The table below lists the mean nearest-neighbour distances of 11 crystals that contain tin, which I calculated with PET-OMat-S in UPET. The mean atomic mass was not a result of the calculations but followed from the formula.

| crystal | mean atomic mass (u) | mean nearest-neighbour distance (Å) |
|---|---|---|
| Co7Ag2Sn3 (P3m1) | 82.0 | 2.5433 |
| Cs2SnI4Cl2 (I4/mmm) | 107.0 | 3.0404 |
| Si5GeSn2 (R3m) | 56.3 | 2.4431 |
| CeNiSn (Pnma) | 105.8 | 2.7216 |
| SiGe3Sn4 (Pm) | 90.1 | 2.5949 |
| ZrHfSnPb3O9 (Pm) | 76.9 | 2.1195 |
| Si4Ge3Sn2C3 (Cm) | 50.3 | 2.1017 |
| Ba3ZrSn2O9 (P4/mmm) | 59.0 | 2.2688 |
| AlCu6Sn (P-6m2) | 65.9 | 2.6006 |
| Ge4SnTe5 (Cm) | 104.7 | 2.8597 |
| TiGeSnC (P3m1) | 62.8 | 2.2016 |

The smallest mean nearest-neighbour distance belonged to Si4Ge3Sn2C3 (2.1017 Å) and the largest mean nearest-neighbour distance to Cs2SnI4Cl2 (3.0404 Å). There was a general tendency for a larger mean nearest-neighbour distance to go with a higher mean atomic mass. One exception was Si5GeSn2: its mean nearest-neighbour distance was larger than that of ZrHfSnPb3O9 (2.4431 Å against 2.1195 Å), yet its mean atomic mass was lower (56.3 u against 76.9 u).